The table lists the bulk modulus and transverse speed of sound of 13 crystals of three elements, all calculated with AM05 in SIESTA.

```
crystal,bulk modulus (GPa),transverse speed of sound (km/s)
Cs4I3Br (Im-3m),11.9,1.3
Cs4IBr3 (Im-3m),13.5,1.4
Cs2CrF6 (Fm-3m),14.7,1.1
CsK2P (Heusler),17.3,1.7
InPbI3 (Cmcm),20.7,0.9
NaMgBi (P4/nmm),23.9,1.6
NaMgSb (P4/nmm),27.8,2.2
Ga2InSb3 (Imm2),47.3,2.2
MgCd2Se3 (P6_3mc),47.7,1.8
Pb2SeS (P4/mmm),52.7,2.0
BaCu2S2 (I4/mmm),74.9,2.5
MgIn2O4 (spinel),130.4,3.1
ZnIn2O4 (spinel),145.9,3.0
```

The bulk modulus is highest for ZnIn2O4 and lowest for Cs4I3Br: 145.9 GPa against 11.9 GPa. The bulk modulus and the transverse speed of sound mostly go up together in this table. The tendency fails for InPbI3 against Cs4IBr3: the bulk modulus of InPbI3 is higher (20.7 GPa versus 13.5 GPa), and still its transverse speed of sound is lower (0.9 km/s versus 1.4 km/s). We find a further counterexample in MgCd2Se3 and NaMgSb. The bulk modulus of MgCd2Se3 is higher (47.7 GPa compared with 27.8 GPa), but the transverse speed of sound of MgCd2Se3 is lower than that of NaMgSb, at 1.8 km/s against 2.2 km/s. If we take the 4 crystals that contain indium, their bulk modulus averages 86.1 GPa. The rest average 31.6 GPa.